Listed in this table are 13 point defects in crystals that contain sulfur, together with their distance to the site's neighbours and change in volume per atom. All values were calculated with CHGNet 0.3.0 using the chgnet package.

| crystal | crystal structure | defect | mean distance to neighbours (Å) | change in volume (%) |
|---|---|---|---|---|
| KCrS2 | R-3m | 14.3% Sr | 3.06 | -1.078 |
| Sn2Pb3Se4S | Cm | 11.1% In | 2.90 | -0.735 |
| Cd4Se3S | R3m | Bi-doped, cell of 32 atoms | 2.76 | 1.328 |
| Mg5SeS4 | I-4m2 | 12.5% P | 2.56 | 0.810 |
| ZnAg2SnS4 | Pmn2_1 | As-doped, cell of 32 atoms | 2.52 | 0.395 |
| ZnS | P6_3mc | Cd-doped, cell of 48 atoms | 2.51 | 1.068 |
| Mg2Zn3S5 | R3m | As-doped, cell of 30 atoms | 2.50 | 0.628 |
| Zn5HgTeS5 | P3m1 | Ga-doped, cell of 36 atoms | 2.34 | 0.333 |
| AlGaS3 | C2/m | 16.7% Ge | 2.34 | 0.340 |
| In2S3 | R-3c | Si-doped, cell of 30 atoms | 2.33 | -2.220 |
| GaCuS2 | I-42d | Al-doped, cell of 32 atoms | 2.30 | -0.188 |
| PdS | P4_2/m | Fe-doped, cell of 32 atoms | 2.28 | -0.652 |
| FeS2 | Pa-3 | 12.5% P | 2.25 | 0.183 |

The values of change in volume per atom lie between -2.220 %, found for Si-doped In2S3, and 1.328 %, found for Bi-doped Cd4Se3S. The values of the distance to the site's neighbours and those of the change in volume per atom vary independently of one another, as far as this table shows. The change in volume per atom of Ga-doped Zn5HgTeS5 is 0.333 %, that of Si-doped In2S3 is -2.220 %, even though the two crystals hardly differ in distance to the site's neighbours (2.34 Å and 2.33 Å).